Summary of density, density of states near the Fermi level and volume per atom for crystals that contain vanadium

The table below lists the density, density of states near the Fermi level and volume per atom of 6 crystals that contain vanadium, as calculated with r2SCAN+D3(BJ)+SOC in the unnamed plane-wave code. The mean atomic mass is not a calculated result. It follows directly from the chemical formula.

```
crystal             mean atomic mass (u)  density (g/cm³)  DOS within 0.2 eV of the Fermi level (states/eV per atom)  volume per atom (Å³)
V3B2 (P4/mbm)                      34.89              6.0                                                        0.3                   9.6
NbV5C3 (P31m)                      42.63              6.3                                                        0.4                  11.2
Nb2VCN2 (I4/mmm)                   46.13              7.5                                                        0.5                  10.3
HfTi2VN4 (Pmm2)                    47.65              8.2                                                        0.5                   9.7
Ti2VMoN2 (Imm2)                    45.11              6.4                                                        0.6                  11.7
TaV2 (cubic Laves)                 94.28             10.7                                                        1.3                  14.6
```

Of the crystals in the table, TaV2 has the highest density, at 10.7 g/cm³, and V3B2 has the lowest, at 6.0 g/cm³. The order of the crystals by density matches their order by mean atomic mass in every position.